Computed band gap, width of the top valence band and shortest interatomic distance for a set of crystals that contain lithium

For each of 7 crystals that contain lithium, the band gap, width of the top valence band and shortest interatomic distance given in the table were obtained from PBE calculations carried out with the unnamed code.

| crystal | band gap (eV) | top valence band width (eV) | shortest distance (Å) |
|---|---|---|---|
| Li3N (P6/mmm) | 1.06 | 1.04 | 1.93 |
| LiNbO3 (R-3c) | 2.50 | 0.36 | 1.99 |
| LiH (rock salt) | 2.98 | 5.44 | 2.00 |
| Li2Se (antifluorite) | 2.98 | 1.75 | 2.60 |
| LiI (rock salt) | 4.25 | 1.27 | 3.01 |
| LiBr (rock salt) | 4.91 | 1.13 | 2.76 |
| LiCl (rock salt) | 6.26 | 1.08 | 2.58 |

For most pairs of crystals in the table, the one with the larger band gap also has the larger shortest interatomic distance. LiCl and LiI go against this tendency. LiCl has the larger band gap of the two (6.26 eV against 4.25 eV). Yet its shortest interatomic distance is smaller: 2.58 Å against 3.01 Å. A steady fall in band gap is seen when one element is exchanged for the one below it in its group: LiCl 6.26 eV, LiBr 4.91 eV, LiI 4.25 eV.